# Films with (110) faces, with calculated mean nearest-neighbour distance and surface energy

Using SIESTA 5.4.2 and PBEsol+D3(BJ), the mean nearest-neighbour distance and surface energy were calculated for 7 films with (110) faces. The results are tabulated below.

\begin{tabular}{lrrrr}
\hline
crystal & crystal structure & film & mean nearest-neighbour distance (Å) & surface energy (J/m²) \\
\hline
CaSO4(110) & F-43m & 6.0 Å & 1.6204 & 0.19 \\
HgS(110) & zinc blende & 8.3 Å & 2.4877 & 0.52 \\
ZnSe(110) & zinc blende & 6.0 Å & 2.4239 & 0.76 \\
MgZnO2(110) & P4/mmm & 8.5 Å & 2.1018 & 1.55 \\
SbO2(110) & C2/c & 7.9 Å & 2.0025 & 1.55 \\
ZnO(110) & rock salt & 9.0 Å & 2.0525 & 2.44 \\
MgO(110) & rock salt & 7.5 Å & 2.0446 & 3.06 \\
\hline
\end{tabular}

The surface energy and the mean nearest-neighbour distance appear to be unrelated for the crystals considered here. The surface energies range from 0.19 J/m² for CaSO4(110) to 3.06 J/m² for MgO(110).